## Table of maximum atomic spin moment and maximum gap near the Fermi level for point defects in crystals that contain oxygen

Here the calculated maximum atomic spin moment and maximum gap near the Fermi level are shown for 6 point defects in crystals that contain oxygen. The values come from AM05 calculations carried out in VASP. Before these calculations, the structures had been relaxed with a different method, LDA.

```
crystal    crystal structure                                      defect  max. spin moment of an atom (μB)  max. gap near the Fermi level (eV)
Ta2O5                   Cmmm                                       10% N                             0.445                               1.296
BaSrTi2O6                 Cm  Ti vacancy (site 1 of 2), cell of 29 atoms                             0.634                               1.708
SrO                rock salt                   P-doped, cell of 32 atoms                             0.297                               1.960
NaLiNb2O6                 R3           Nb interstitial, cell of 41 atoms                             0.474                               2.110
Ba3TiO5               I4/mcm                Ti vacancy, cell of 35 atoms                             0.534                               3.000
Al3GaO6                   R3                  Sn-doped, cell of 40 atoms                             0.338                               3.599
```

Looking at the maximum gap near the Fermi level column, Sn-doped Al3GaO6 comes out on top with 3.599 eV and Ta2O5 with 10% N at the bottom with 1.296 eV. In this table, the maximum atomic spin moment and the maximum gap near the Fermi level show no clear relation to each other.